# Defect formation energy and maximum gap near the Fermi level of point defects in crystals that contain selenium

Listed below are 8 point defects in crystals that contain selenium with their defect formation energy and maximum gap near the Fermi level, as computed with r2SCAN+rVV10 in the unnamed plane-wave code.

<table>
<tr><th>crystal</th><th>crystal structure</th><th>defect</th><th>defect formation energy (eV)</th><th>max. gap near the Fermi level (eV)</th></tr>
<tr><td>CdPbSeS</td><td>R3m</td><td>Se-on-Pb antisite, cell of 28 atoms</td><td>2.022</td><td>1.29</td></tr>
<tr><td>Zn3Te2Se</td><td>I-4m2</td><td>Te-on-Se antisite, cell of 30 atoms</td><td>0.510</td><td>1.71</td></tr>
<tr><td>HfSn2SeS5</td><td>P3m1</td><td>S-on-Se antisite, cell of 36 atoms</td><td>-0.330</td><td>1.22</td></tr>
<tr><td>Zn3Hg2Se5</td><td>R3m</td><td>Se vacancy (site 2 of 5), cell of 29 atoms</td><td>1.385</td><td>0.57</td></tr>
<tr><td>GaInTeSe</td><td>–</td><td>Se vacancy, sheet, cell of 35 atoms</td><td>3.568</td><td>0.49</td></tr>
<tr><td>WMo2Te4Se2</td><td>P-6m2</td><td>H interstitial, cell of 37 atoms</td><td>0.652</td><td>0.61</td></tr>
<tr><td>WMoSe2S2</td><td>P3m1</td><td>Se vacancy (site 3 of 4), cell of 35 atoms</td><td>2.832</td><td>0.45</td></tr>
<tr><td>Tl3AsSe3</td><td>R3m</td><td>Tl interstitial, cell of 29 atoms</td><td>0.903</td><td>0.81</td></tr>
</table>

- The largest and smallest values of the maximum gap near the Fermi level are those of the Te-on-Se antisite in Zn3Te2Se (1.71 eV) and the Se vacancy in WMoSe2S2 (0.45 eV).
- The table shows a tendency for the defect formation energy and the maximum gap near the Fermi level to vary in opposite directions.
- Contrary to this tendency, the maximum gap near the Fermi level of the Se-on-Pb antisite in CdPbSeS (1.29 eV) is larger than that of the H interstitial in WMo2Te4Se2 (0.61 eV), even though the defect formation energy of the Se-on-Pb antisite in CdPbSeS (2.022 eV) is higher than that of the H interstitial in WMo2Te4Se2 (0.652 eV).

Energies are for neutral defects. Atoms removed from or added to the crystal are taken from or returned to the pure elements.